The band gaps of 11 crystals of space group Imm2 were calculated with r2SCAN in GPAW and are gathered in the table that follows. The geometries are taken from an earlier relaxation carried out with PBE. The mean atomic mass in the table is not a calculated result but follows directly from the chemical formula.

```
crystal    band gap (eV)  mean atomic mass (u)
LiNO2               2.55                  13.2
Na2LiN3O6           2.64                  15.9
B5P3N2              0.79                  17.5
Al3As2P             1.82                  43.6
Ga5AsP4             1.75                  54.7
Al4GaAs5            1.85                  55.2
Ga2InAsP2           0.94                  65.2
Ga2SbAsP2           0.00                  66.3
SiSn                0.00                  73.4
TaNbWC3             0.00                  82.3
Cu3I2Br             1.29                  87.4
```

On the whole, the mean atomic mass runs against the band gap. Where the band gap is larger, the mean atomic mass is usually lower. Among the crystals that break the pattern are Al4GaAs5 and B5P3N2, where a larger band gap for Al4GaAs5 (1.85 eV against 0.79 eV) goes with a higher mean atomic mass (55.2 u against 17.5 u). The same pattern is broken again by Cu3I2Br and Ga2SbAsP2. Here Cu3I2Br shows the larger band gap (1.29 eV, while Ga2SbAsP2 has 0.00 eV), and still the mean atomic mass of Cu3I2Br, 87.4 u, is higher than the 66.3 u of Ga2SbAsP2. A mean band gap of 1.99 eV is found for the 3 crystals that contain nitrogen, compared with 0.96 eV for all other entries.